Volume per atom and density across crystals that contain germanium

CP2K calculations with LDA give the volume per atom and density of the 13 crystals that contain germanium listed here.

| crystal | structure | volume per atom (Å³) | density (g/cm³) |
|---|---|---|---|
| Ge4Te3Se | R3m | 25.081 | 6.226 |
| GeSb2Se4 | R-3m | 23.219 | 6.457 |
| Si5Ge8Sn6C | Pm | 23.088 | 5.199 |
| SiGe | I-4m2 | 16.320 | 5.124 |
| Si2GeSnPbC3 | Pm | 15.196 | 6.703 |
| Y2MgGe2 | P4/mbm | 21.165 | 5.451 |
| Ge2SnC3 | P3m1 | 12.697 | 6.539 |
| Si9Ge | I-4 | 19.762 | 2.734 |
| GeSn3Se8 | P-3m1 | 23.939 | 6.130 |
| MgGePb2N4 | I-4 | 14.645 | 8.042 |
| Si3GeC2 | Cm | 12.830 | 3.902 |
| Ge2TeSe | Pm | 23.984 | 6.090 |
| Si3Ge | Cm | 20.870 | 3.121 |

MgGePb2N4 has the highest density (8.042 g/cm³), Si9Ge the lowest (2.734 g/cm³). Sorting by density reveals no consistent pattern in the volume per atom. Dividing the mean atomic mass (u) by the volume per atom (Å³) and multiplying by 1.6605 yields the density in g/cm³. The mean density is 4.464 g/cm³ for the 6 crystals that contain silicon and 6.419 g/cm³ for all others. Despite similar densities, 6.457 g/cm³ and 6.539 g/cm³, the volume per atom of GeSb2Se4 (23.219 Å³) differs clearly from that of Ge2SnC3 (12.697 Å³).